The table lists the energy above the bulk and ionisation energy of 8 sheets that contain iodine, calculated with LDA in CP2K.

| crystal | form | energy above the bulk (J/m²) | ionisation energy (eV) |
|---|---|---|---|
| MnI2 | single layer | 0.136 | 5.52 |
| BiI3 | 3 layers | 0.145 | 6.45 |
| TiPbI3Cl3 | single layer | 0.145 | 6.44 |
| LaIO | 2 layers | 0.163 | 6.73 |
| SbI3 | 2 layers | 0.152 | 6.21 |
| Bi2PICl2 | single layer | 0.259 | 5.24 |
| CdI2 | 3 layers | 0.122 | 6.37 |
| YBiI6 | 2 layers | 0.134 | 6.56 |

CdI2 shows the lowest energy above the bulk, 0.122 J/m², and Bi2PICl2 the highest, 0.259 J/m². Sorting by the ionisation energy leaves the energy above the bulk without any clear pattern.